# Table of distance to the site's neighbours, change in volume per atom and maximum atomic spin moment for point defects in crystals that contain indium

For 10 point defects in crystals that contain indium, the distance to the site's neighbours, change in volume per atom and maximum atomic spin moment were calculated with r2SCAN using VASP, and the results are collected in the table below.

```
crystal	crystal structure	defect	mean distance to neighbours (Å)	change in volume (%)	max. spin moment of an atom (μB)
InCuO2	R-3m	Ni-doped, cell of 28 atoms	1.8164	0.113	1.00
Al2GaInN4	I-4	Zn-doped, cell of 32 atoms	2.0100	0.956	0.15
GaInO3	P6_3/mmc	Cd-doped, cell of 30 atoms	2.1432	3.146	0.21
AlInO3	P6_3/mmc	P-doped, cell of 30 atoms	2.2380	5.173	0.29
AlGaIn2N4	I-4	25% Cd	2.2468	0.760	0.23
In2O3	R-3c	12.5% Cd	2.2805	1.070	0.15
YScInN3	Cm	C-doped, cell of 24 atoms	2.3669	0.864	0.27
Al2GaIn2P5	Cm	Pb-doped, cell of 30 atoms	2.6928	1.096	0.13
AlInP2	P-4m2	12.5% Pb	2.6946	1.323	0.09
NaInSe2	R-3m	Hg-doped, cell of 28 atoms	2.8353	0.317	0.08
```

At 1.00 μB, the maximum atomic spin moment of Ni-doped InCuO2 is the largest in the set. At the other end, Hg-doped NaInSe2 has a maximum atomic spin moment of 0.08 μB. On the whole, the distance to the site's neighbours tends to fall as the maximum atomic spin moment rises. Compare C-doped YScInN3 with Zn-doped Al2GaInN4: the former has the larger maximum atomic spin moment, at 0.27 μB against 0.15 μB, but its distance to the site's neighbours of 2.3669 Å is larger than the 2.0100 Å of Zn-doped Al2GaInN4. The 4 crystals that contain oxygen have a mean maximum atomic spin moment of 0.41 μB, compared with 0.16 μB for the rest.